Calculated ionisation energy, surface energy, electron affinity and band gap are given for 16 films with (001) faces that contain oxygen. The calculations used LDA and were run in GPAW.

| crystal | crystal structure | film | ionisation energy (eV) | surface energy (J/m²) | electron affinity (eV) | band gap (eV) |
|---|---|---|---|---|---|---|
| Na4Br2O(001) | I4/mmm | 14.5 Å | 4.5 | 0.22 | 2.34 | 2.16 |
| BaCO3(001) | Pnma | 4.4 Å | 4.8 | 0.62 | 1.14 | 3.67 |
| Ba2SnO4(001) | I4/mmm | 13.2 Å | 4.1 | 0.63 | 1.40 | 2.68 |
| CaO(001) | rock salt | 14.2 Å | 4.4 | 0.85 | 1.27 | 3.13 |
| ZnSnO3(001) | C2/m | 5.8 Å | 7.9 | 0.91 | 5.92 | 2.01 |
| Ta2O5(001) | C2/m | 3.4 Å | 5.5 | 1.09 | 4.68 | 0.85 |
| MgO(001) | rock salt | 6.2 Å | 5.5 | 1.16 | 1.90 | 3.64 |
| HfWO4(001) | P2_1/c | 5.1 Å | 4.8 | 1.23 | 3.84 | 0.94 |
| Hf3TiO8(001) | Immm | 10.0 Å | 7.1 | 1.30 | 5.60 | 1.53 |
| TiO2(001) | I4_1/amd | 14.2 Å | 6.5 | 1.37 | 5.10 | 1.39 |
| ZrHfO4(001) | P2_1/c | 5.3 Å | 7.0 | 1.57 | 3.52 | 3.50 |
| ScTaO4(001) | P2/c | 10.1 Å | 7.0 | 1.66 | 3.77 | 3.23 |
| MgSiO3(001) | Pnma | 7.1 Å | 7.0 | 1.76 | 3.51 | 3.47 |
| Al2O3(001) | C2/m | 10.9 Å | 6.9 | 1.91 | 3.96 | 2.93 |
| HfO2(001) | rutile | 6.4 Å | 6.8 | 1.93 | 2.56 | 4.20 |
| SiO2(001) | P4_32_12 | 15.5 Å | 8.2 | 2.24 | 4.35 | 3.80 |

The ionisation energy ranges from 4.1 eV for Ba2SnO4(001) to 8.2 eV for SiO2(001). A larger electron affinity mostly goes with a higher ionisation energy in this set. A counterexample is Ta2O5(001) against MgSiO3(001): its electron affinity is larger (4.68 eV against 3.51 eV), but its ionisation energy of 5.5 eV is lower than the 7.0 eV of MgSiO3(001).